For 7 crystals of space group P-4m2, the table gives the volume per atom, elastic constant C11, density and elastic constant C12 that PET-OMat-S calculations in UPET yield.

| crystal | volume per atom (Å³) | C11 (GPa) | density (g/cm³) | C12 (GPa) |
|---|---|---|---|---|
| AlGa7Sb8 | 30.043 | 90.56 | 5.1 | 15.8 |
| GaAlSb2 | 30.140 | 92.33 | 4.7 | 18.0 |
| Na2MnCoAs2 | 18.296 | 88.06 | 4.7 | 19.2 |
| InBP2 | 18.046 | 152.81 | 4.3 | 48.8 |
| AlInB2N4 | 9.173 | 435.04 | 5.0 | 60.2 |
| ZnCdO2 | 14.548 | 158.40 | 6.0 | 63.5 |
| TiTlCuN2 | 16.788 | 156.21 | 6.8 | 85.5 |

Of all entries, TiTlCuN2 has the highest elastic constant C12, at 85.5 GPa, and AlGa7Sb8 the lowest elastic constant C12, at 15.8 GPa. As a rule, the elastic constant C12 is lower where the volume per atom is larger. TiTlCuN2 runs against this tendency: its volume per atom is larger than that of AlInB2N4 (16.788 Å³ against 9.173 Å³), yet its elastic constant C12 is higher (85.5 GPa against 60.2 GPa). Compare Na2MnCoAs2 and InBP2: the volume per atom is 18.296 Å³ and 18.046 Å³, nearly equal, while the elastic constant C12 is 19.2 GPa and 48.8 GPa. Crystals that contain aluminium, 3 in this table, reach a mean elastic constant C12 of 31.3 GPa, while the others average 54.2 GPa.